**Calculated density, volume per atom and maximum atomic spin moment for crystals of three elements**

This table holds density, volume per atom and maximum atomic spin moment of 9 crystals of three elements, each computed with TPSS using VASP 6.6.1.

| crystal | density (g/cm³) | volume per atom (Å³) | max. spin moment of an atom (μB) |
|---|---|---|---|
| FeNiSb (P-62m) | 8.86 | 14.8 | 2.3 |
| MnGaNi2 (I4/mmm) | 8.54 | 11.8 | 3.3 |
| MnGaNi2 (Heusler) | 8.51 | 11.8 | 3.4 |
| YMn6Sn6 (P6/mmm) | 8.34 | 17.3 | 2.3 |
| YMn6Ge6 (P6/mmm) | 7.83 | 13.9 | 2.1 |
| FeNiP (P-62m) | 7.54 | 10.7 | 1.4 |
| MnAlCo2 (Heusler) | 7.37 | 11.2 | 2.6 |
| VBeFe2 (Heusler) | 7.02 | 10.1 | 0.6 |
| GdB3O6 (C2/c) | 4.77 | 9.9 | 6.7 |

The maximum atomic spin moment ranges from 0.6 μB for VBeFe2 to 6.7 μB for GdB3O6. In this set, the density does not follow the maximum atomic spin moment in any clear way.